# Computed mean nearest-neighbour distance, formation energy and density of selected crystals of space group I-42m

This table holds calculated mean nearest-neighbour distance, formation energy and density for 16 crystals of space group I-42m. The calculations were done in UPET 0.3.1 at the PET-OMat-S level. One column, the mean atomic mass, comes from the formula rather than from the calculations.

| crystal | mean nearest-neighbour distance (Å) | mean atomic mass (u) | formation energy (eV/atom) | density (g/cm³) |
|---|---|---|---|---|
| Nb3P | 2.59 | 77.42 | -0.6286 | 7.7 |
| CdAu2GeTe4 | 2.73 | 136.17 | -0.1509 | 6.9 |
| ZnCdHg2Te4 | 2.76 | 136.17 | -0.3073 | 6.5 |
| CdCu2PbTe4 | 2.68 | 119.64 | -0.1814 | 6.2 |
| ZnCu2GeTe4 | 2.60 | 96.94 | -0.1941 | 5.7 |
| CdCu2SiTe4 | 2.62 | 97.25 | -0.1832 | 5.6 |
| Cu3AsSe4 | 2.42 | 72.68 | -0.1533 | 5.5 |
| CdCu2GeSe4 | 2.47 | 78.50 | -0.3405 | 5.5 |
| Cu2HgGeS4 | 2.33 | 66.07 | -0.2941 | 5.4 |
| ZnCu2GeSe4 | 2.43 | 72.62 | -0.3612 | 5.3 |
| MnCu2SnSe4 | 2.47 | 77.08 | -0.3342 | 5.3 |
| MgCu2SnSe4 | 2.48 | 73.25 | -0.5167 | 4.9 |
| HfSn3S8 | 2.50 | 65.92 | -0.4852 | 4.9 |
| NaGa2CuTe4 | 2.68 | 92.05 | -0.3711 | 4.8 |
| Ga3SbP4 | 2.44 | 56.85 | -0.1057 | 4.0 |
| Mg2InCuS4 | 2.39 | 44.40 | -0.9465 | 3.3 |

No crystal in the table exceeds the density of Nb3P, which is 7.7 g/cm³, and none falls below that of Mg2InCuS4, which is 3.3 g/cm³. If one sorts the crystals by mean atomic mass, the density mostly increases along with it: a higher mean atomic mass tends to come with a higher density. One exception is NaGa2CuTe4. Its mean atomic mass is higher than that of Cu3AsSe4 (92.05 u against 72.68 u), and still its density, at 4.8 g/cm³, is lower than that of Cu3AsSe4, at 5.5 g/cm³. NaGa2CuTe4 has the heavier atoms and still the lower density. The volume per atom explains this fully: 31.58 Å³ for NaGa2CuTe4, against 22.09 Å³ for Cu3AsSe4. With density given by mean atomic mass over volume per atom, the volume difference wins. We also find the tendency broken for CdCu2SiTe4 relative to Nb3P. Even though the mean atomic mass of CdCu2SiTe4 is higher (97.25 u, against 77.42 u for Nb3P), the computed density of CdCu2SiTe4, 5.6 g/cm³, is lower than the 7.7 g/cm³ obtained for Nb3P. CdCu2SiTe4 is less dense than Nb3P even though its atoms are heavier. The reason is that they take up more room, with a volume per atom of 28.68 Å³ against 16.68 Å³, and density is the mean atomic mass divided by the volume per atom. If we separate the 3 crystals that contain sulfur from the rest, their mean density is 4.5 g/cm³, against 5.7 g/cm³ for the rest. With a mean atomic mass of 77.42 u for Nb3P and 78.50 u for CdCu2GeSe4, the two are almost equal in mean atomic mass. Their density, however, differs clearly: 7.7 g/cm³ against 5.5 g/cm³.